The values of minimum direct gap and electron affinity shown here for 18 films with (010) faces come from LDA calculations carried out in GPAW.

| crystal | crystal structure | film | minimum direct gap (eV) | electron affinity (eV) |
|---|---|---|---|---|
| YTaO4(010) | P2/c | 5.4 Å | 4.71 | 3.246 |
| HfTiO4(010) | Pc | 14.7 Å | 2.69 | 5.005 |
| SiSe2O6(010) | P2_1/c | 6.5 Å | 2.48 | 4.840 |
| Zn3SeS2(010) | Cc | 11.4 Å | 2.15 | 3.898 |
| MgZnO2(010) | Cm | 8.1 Å | 2.11 | 3.825 |
| Ta2O5(010) | Cmmm | 12.9 Å | 1.93 | 5.044 |
| Ga2S3(010) | Cc | 9.5 Å | 1.86 | 4.446 |
| La2S3(010) | Pnma | 6.1 Å | 1.77 | 3.470 |
| AlGa2In2As5(010) | Cm | 4.1 Å | 1.70 | 3.891 |
| K2PtS2(010) | Immm | 6.9 Å | 1.63 | 2.825 |
| Al2In2As3P(010) | Cm | 8.2 Å | 1.42 | 4.276 |
| ZnCd2Te2Se(010) | Imm2 | 6.5 Å | 1.06 | 4.232 |
| ZnCd2Te2S(010) | Imm2 | 8.6 Å | 0.88 | 4.399 |
| In3As2P(010) | Imm2 | 12.7 Å | 0.71 | 4.383 |
| CdSb(010) | Pbca | 12.2 Å | 0.62 | 4.266 |
| Bi3SbTe4S2(010) | Cm | 8.5 Å | 0.47 | 4.454 |
| ZnHg2Te2Se(010) | – | 13 Å, Se at the surface | 0.41 | 4.788 |
| LiSbSe2(010) | Cm | 8.4 Å | 0.17 | 4.855 |

The table shows no clear relationship between the electron affinity and the minimum direct gap. The electron affinity ranges from 2.825 eV for K2PtS2(010) up to 5.044 eV for Ta2O5(010).